A comparison of minimum direct gap, electron affinity and ionisation energy among sheets that contain oxygen

Here we give the minimum direct gap, electron affinity and ionisation energy for 14 sheets that contain oxygen. These are calculated values, obtained with r2SCAN+rVV10 in VASP. The structures were not relaxed with the method used for these calculations. They come from an earlier relaxation with r2SCAN+D3(BJ).

| crystal | form | minimum direct gap (eV) | electron affinity (eV) | ionisation energy (eV) |
|---|---|---|---|---|
| ZrMo2O8 | 2 layers | 3.730 | 5.57 | 9.208 |
| As2O3 | 2 layers | 4.206 | 2.06 | 6.227 |
| Tl2O | 4 layers | 1.018 | 3.93 | 4.921 |
| LuBiS2O | single layer | 0.979 | 3.94 | 4.918 |
| SbPO4 | single layer | 5.123 | 1.99 | 6.985 |
| AgBiCl2O | single layer | 1.452 | 3.63 | 4.982 |
| Bi2S2O | single layer | 1.143 | 3.97 | 5.112 |
| SnO | 2 layers | 2.495 | 3.53 | 4.737 |
| LaIO | 2 layers | 3.834 | 2.99 | 6.826 |
| Ge3Sb2O9 | 2 layers | 4.213 | 2.00 | 5.887 |
| ZnCdH4O4 | 2 layers | 2.705 | 1.59 | 4.273 |
| CdMoTeO6 | 2 layers | 3.519 | 4.89 | 8.305 |
| AlHO2 | 5 layers | 5.150 | 0.77 | 5.919 |
| SbAsO4 | 2 layers | 3.937 | 2.80 | 6.726 |

Sorting the table by minimum direct gap shows the electron affinity mostly decreasing as the minimum direct gap increases. The rule does not hold for every pair. Although ZrMo2O8 has the larger minimum direct gap (3.730 eV, compared with 1.018 eV for Tl2O), its electron affinity of 5.57 eV is larger than the 3.93 eV of Tl2O. The tendency fails for SbAsO4 and ZnCdH4O4 as well. Although SbAsO4 is the one with the larger minimum direct gap, at 3.937 eV versus 2.705 eV, its electron affinity of 2.80 eV is larger than the 1.59 eV of ZnCdH4O4. AlHO2 and ZrMo2O8 mark the lower and upper limits of the electron affinity, with 0.77 eV and 5.57 eV respectively.